The table below gives the maximum atomic spin moment and maximum gap near the Fermi level of 10 germanium vacancies, calculated with PBE in VASP 6.6.1. The calculations used crystal structures that had previously been relaxed with PBEsol.

```
crystal    crystal structure                                      defect  max. spin moment of an atom (μB)  max. gap near the Fermi level (eV)
Mg2SiGeO6                 R3                Ge vacancy, cell of 39 atoms                              0.47                                3.86
GeSnO4                  Cmmm                Ge vacancy, cell of 23 atoms                              0.47                                1.49
Ge3SnO8                 Cmmm  Ge vacancy (site 1 of 2), cell of 23 atoms                              0.48                                1.54
Si3Ge3N8                  R3                Ge vacancy, cell of 27 atoms                              0.51                                2.19
MgGa2GeN4                I-4                Ge vacancy, cell of 39 atoms                              0.54                                1.19
ScNbGe2O8                I-4  Ge vacancy (site 1 of 2), cell of 23 atoms                              0.57                                2.59
Ge2SiN4               P2_1/m  Ge vacancy (site 2 of 2), cell of 27 atoms                              0.61                                2.13
Si2GeN4               P2_1/m                Ge vacancy, cell of 27 atoms                              0.68                                2.74
Ge3N4                 P6_3/m                Ge vacancy, cell of 27 atoms                              0.72                                1.19
GeO2                  P3_221                Ge vacancy, cell of 26 atoms                              0.83                                1.50
```

For the Ge vacancy in GeSnO4 and the Ge vacancy in GeO2, the maximum gap near the Fermi level hardly differs (1.49 eV against 1.50 eV), while the maximum atomic spin moment differs clearly (0.47 μB against 0.83 μB). The maximum atomic spin moment does not follow the maximum gap near the Fermi level in any clear way here.